# Calculated Fermi velocity, degree of spin polarisation near the Fermi level and maximum atomic spin moment of crystals of two elements

Here we look at 11 crystals of two elements. Their Fermi velocity, degree of spin polarisation near the Fermi level and maximum atomic spin moment were calculated with SCAN, using VASP 6.6.1, and are collected in the table.

| crystal | structure | mean Fermi velocity (×10⁵ m/s) | degree of spin polarisation (%) | max. spin moment of an atom (μB) |
|---|---|---|---|---|
| Mn3Ge | Cu3Au type | 1.58 | 78.33 | 2.34 |
| Ni2Pd | CdI2 type | 3.23 | 72.34 | 0.86 |
| Co3Pd | P-6m2 | 3.88 | 61.80 | 1.92 |
| CrN | rock salt | 2.90 | 61.77 | 2.81 |
| FeCo3 | P4/mmm | 4.40 | 56.67 | 2.77 |
| FePd3 | Cu3Au type | 3.77 | 52.72 | 3.50 |
| TiGa2 | P6/mmm | 3.09 | 48.25 | 0.39 |
| TiSi2 | fluorite | 5.78 | 26.51 | 0.67 |
| CoCu2 | fluorite | 7.78 | 17.67 | 1.95 |
| CoW | WC type | 3.97 | 17.07 | 1.06 |
| AgRu | WC type | 5.30 | 4.45 | 1.20 |

Looking down the Fermi velocity column, the largest value belongs to CoCu2 (7.78 ×10⁵ m/s) and the smallest to Mn3Ge (1.58 ×10⁵ m/s). If we order the crystals by degree of spin polarisation near the Fermi level, the Fermi velocity mostly falls along the list. Not every pair follows this. Although Co3Pd has a higher degree of spin polarisation near the Fermi level than TiGa2 (61.80 % against 48.25 %), its Fermi velocity is higher (3.88 ×10⁵ m/s against 3.09 ×10⁵ m/s).